Calculated band gaps of crystals that contain aluminium

The table lists band gaps for 9 crystals that contain aluminium, calculated with AM05 in Quantum ESPRESSO. The structures used here were relaxed with r2SCAN in advance. Mean atomic masses are fixed by the formulas and need no calculation.

<table>
<tr><th>crystal</th><th>structure</th><th>mean atomic mass (u)</th><th>band gap (eV)</th></tr>
<tr><td>LiNb2AlO6</td><td>Pmm2</td><td>32</td><td>0.00</td></tr>
<tr><td>NbAl10W</td><td>P312</td><td>46</td><td>0.00</td></tr>
<tr><td>AlGa2InSb4</td><td>P222</td><td>96</td><td>0.00</td></tr>
<tr><td>Al5In3Sb8</td><td>P3m1</td><td>91</td><td>0.35</td></tr>
<tr><td>AlSb</td><td>wurtzite</td><td>74</td><td>0.98</td></tr>
<tr><td>CaAlPO</td><td>P6_3mc</td><td>29</td><td>2.26</td></tr>
<tr><td>SrAl2SnO6</td><td>I-42m</td><td>36</td><td>0.93</td></tr>
<tr><td>TiAl2PbO6</td><td>I-42m</td><td>41</td><td>0.88</td></tr>
<tr><td>Ti3AlN2</td><td>P6_3/mmc</td><td>33</td><td>0.00</td></tr>
</table>

In this table, band gap and mean atomic mass show no clear relation.

Measured band gaps are usually larger than those from AM05.